This page collects 8 films with (11-20) faces together with their minimum direct gap and ionisation energy, which we calculated with PBE using CP2K. The crystal structures used here had been relaxed beforehand with PBEsol.

```
crystal        crystal structure    film  minimum direct gap (eV)  ionisation energy (eV)
GePb2C(11-20)                R3m   4.0 Å                      0.5                     4.5
ZrSiC2(11-20)             P6_3mc   6.7 Å                      0.8                     3.5
Ga2AsP(11-20)               P3m1   3.9 Å                      1.9                     5.7
CuScO2(11-20)           P6_3/mmc   8.0 Å                      2.1                     4.2
LiAlS2(11-20)               P3m1   7.5 Å                      2.8                     6.3
LiNbO3(11-20)                R-3  10.4 Å                      3.8                     7.0
Li2HCl(11-20)               R-3m  15.0 Å                      3.9                     5.7
YAlO3(11-20)                R-3c  10.5 Å                      4.1                     6.7
```

YAlO3(11-20) shows the largest minimum direct gap in this set, 4.1 eV, and GePb2C(11-20) the smallest, 0.5 eV. There is a general tendency for the ionisation energy to be higher in crystals whose minimum direct gap is larger, with some exceptions. Li2HCl(11-20) and LiAlS2(11-20) break the pattern: Li2HCl(11-20) has the larger minimum direct gap of the two (3.9 eV versus 2.8 eV), and still its ionisation energy (5.7 eV) is lower than that of LiAlS2(11-20) (6.3 eV). For the 3 crystals that contain lithium, the minimum direct gap averages 3.5 eV, whereas the other crystals come to 1.9 eV on average.